## Poisson's ratio, density, bulk modulus and transverse speed of sound for crystals that contain indium

The table below lists the Poisson's ratio, density, bulk modulus and transverse speed of sound of 10 crystals that contain indium. All values were calculated with PET-OMAD-S in UPET.

| crystal | Poisson's ratio | density (g/cm³) | bulk modulus (GPa) | transverse speed of sound (km/s) |
|---|---|---|---|---|
| In3AgSbAsSe2 (Pmm2) | 0.344 | 5.72 | 49 | 1.72 |
| InTe (Immm) | 0.304 | 6.95 | 47 | 1.75 |
| AlIn5Sb4N2 (Pm) | 0.338 | 5.99 | 56 | 1.85 |
| Y3InAg2 (P-3m1) | 0.337 | 6.93 | 66 | 1.87 |
| AlIn2Ni3 (P-3m1) | 0.370 | 8.60 | 137 | 2.12 |
| InAs (zinc blende) | 0.291 | 5.57 | 54 | 2.17 |
| AlGaIn4As6 (Cm) | 0.290 | 5.29 | 57 | 2.29 |
| AlGa2InS6 (R3) | 0.338 | 4.20 | 88 | 2.76 |
| YInN2 (P4/nmm) | 0.235 | 7.14 | 160 | 3.79 |
| Y2Sc2InN5 (C2/m) | 0.232 | 5.92 | 171 | 4.35 |

The Poisson's ratio runs from 0.232 for Y2Sc2InN5 up to 0.370 for AlIn2Ni3. The transverse speed of sound and the Poisson's ratio tend to move in opposite directions: where the transverse speed of sound is higher, the Poisson's ratio is mostly lower. Here is one case that does not fit: the transverse speed of sound is 2.12 km/s for AlIn2Ni3 and 1.75 km/s for InTe, while the Poisson's ratio is 0.370 for AlIn2Ni3 and 0.304 for InTe, so AlIn2Ni3 has the higher Poisson's ratio of the two. Keep in mind that calculations like these don't tell us whether all of these crystals can actually be made. Some of them exist only on paper.